**The band gaps of crystals of four elements**

My calculations with rSCAN in GPAW gave the band gaps of the 7 crystals of four elements shown in the table. All structures were taken from an earlier relaxation with PBEsol. Unlike the other columns, the mean atomic mass comes from the formula and not from the calculations.

```
crystal      structure  mean atomic mass (u)  band gap (eV)
Cs2BaSnI6         P4/m                   128          1.741
AlInBiAs          Pmm2                   106          0.000
ZrHf2TiSe8       I-42m                    94          0.485
Cs4HfSnCl12       R-3m                    70          3.469
SiGeSn2O8         Cmm2                    39          2.153
YAl2InO6           R32                    35          2.959
NaLiNb2O6           R3                    31          3.562
```

Of all the crystals in the table, NaLiNb2O6 has the largest band gap (3.562 eV) and AlInBiAs the smallest (0.000 eV). When I compared the mean atomic mass with the band gap, a higher mean atomic mass was most of the time linked to a smaller band gap. I noticed at least one case that does not fit. With 128 u, the mean atomic mass of Cs2BaSnI6 is higher than the 106 u of AlInBiAs, but the band gap of Cs2BaSnI6 is larger, at 1.741 eV against 0.000 eV. The mean band gap is 2.891 eV among the 3 crystals that contain oxygen and 1.424 eV among those that do not.